We calculated the densities of 13 crystals of space group P3m1 with r2SCAN+rVV10 in VASP, and the table collects the results. Only the mean atomic mass is taken from the formula. The other values are calculated.

```
crystal      density (g/cm³)  mean atomic mass (u)
HgSiAsN                7.115                    79
TaMo2Te4Se2            7.606                   116
GaGe2SbTe5             6.373                   108
InAuSb2                7.392                   139
CaMn2AsP               4.181                    51
GeBi2Sb2Te7            6.886                   136
AlSiPbH                5.891                    66
ScGa2BN4               5.254                    31
HgSiSbN                7.073                    91
Cd4Se3S                5.380                    90
ZrGaIn7Se7             5.524                    95
HgSiBiN                8.222                   113
CdHgTeS                6.521                   118
```

A higher mean atomic mass tends to go with a higher density in this table. The tendency does not hold for GaGe2SbTe5 and HgSiAsN. Although GaGe2SbTe5 has the higher mean atomic mass, 108 u compared with 79 u, its density of 6.373 g/cm³ is lower than the 7.115 g/cm³ of HgSiAsN. The volume per atom of GaGe2SbTe5 is 28.22 Å³, compared with 18.53 Å³ for HgSiAsN. This explains why GaGe2SbTe5 is less dense despite its heavier atoms, because density equals mean atomic mass divided by volume per atom. Of all entries, HgSiBiN has the highest density (8.222 g/cm³) and CaMn2AsP has the lowest (4.181 g/cm³). Averaged over the 4 crystals that contain mercury, the density is 7.233 g/cm³. For the remaining crystals the mean is 6.054 g/cm³.

Calculations of this kind do not show whether all of these crystals can be made. Some of them exist only on paper.